## Table of densities for crystals that contain copper

This table lists the densities of 7 crystals that contain copper, which I calculated with PBE in VASP. Unlike the other columns, the mean atomic mass needs no calculation beyond the formula.

| crystal | structure | density (g/cm³) | mean atomic mass (u) |
|---|---|---|---|
| Cu2AuPdSn4 | P2/m | 9.00 | 113.2 |
| InCu2Sb | Pmn2_1 | 7.95 | 90.9 |
| CuAgSn2 | Pnnm | 7.82 | 102.2 |
| Al8CoNiCu4Pt2 | Fmm2 | 7.58 | 61.1 |
| BaCu3Ru4O12 | Im-3 | 7.15 | 46.2 |
| InCu7O4 | R-3m | 5.93 | 52.0 |
| Cu2ZnSnSe4 | Aem2 | 5.37 | 78.4 |

I see a tendency for crystals with a higher density to have a higher mean atomic mass too, with some exceptions. BaCu3Ru4O12 has a higher density than Cu2ZnSnSe4 (7.15 g/cm³ against 5.37 g/cm³), yet its mean atomic mass is lower (46.2 u against 78.4 u). Although its atoms are heavier, Cu2ZnSnSe4 is less dense than BaCu3Ru4O12. Its volume per atom is 24.243 Å³, compared with 10.736 Å³ for BaCu3Ru4O12. Density is the mean atomic mass over the volume per atom, so the larger volume accounts for the difference.